This table contains electron affinity, band gap, surface energy and ionisation energy of 11 films with (010) faces, computed at the PBEsol level with VASP.

```
crystal           crystal structure    film  electron affinity (eV)  band gap (eV)  surface energy (J/m²)  ionisation energy (eV)
PbCO3(010)                     Pnma   7.7 Å                   3.280            3.6                   0.40                     6.8
TiO2(010)                      Pbcn   8.2 Å                   4.544            2.6                   1.00                     7.2
TaVO5(010)                   P2_1/m   7.4 Å                   4.971            1.7                   0.57                     6.7
AlGa2In2As5(010)                 Cm   4.1 Å                   3.739            1.6                   0.53                     5.3
ZnInAgTe3(010)                   Cm   6.7 Å                   4.229            0.8                   0.31                     5.1
Ga5InAs6(010)                    Cm  12.2 Å                   4.135            0.8                   0.67                     4.9
Ga4Sb2AsP(010)                   Cm  10.3 Å                   4.189            0.6                   0.59                     4.8
AlIn5As6(010)                    Cm  19.2 Å                   4.387            0.5                   0.55                     4.9
In2O3(010)                     Pbcn   8.3 Å                   6.012            0.4                   1.42                     6.4
Au2S3(010)                     Fdd2  10.6 Å                   4.892            0.3                   0.52                     5.2
CuAgS(010)                     Cmcm  13.5 Å                   4.596            0.2                   0.42                     4.8
```

Where the ionisation energy is higher, the band gap is usually larger too. One exception is given by In2O3(010) and Ga5InAs6(010), with values of ionisation energy of 6.4 eV and 4.9 eV and values of band gap of 0.4 eV and 0.8 eV. Here the crystal with the higher ionisation energy, In2O3(010), has the smaller band gap. The 4 crystals that contain oxygen have a mean ionisation energy of 6.8 eV, against 5.0 eV for the remaining crystals.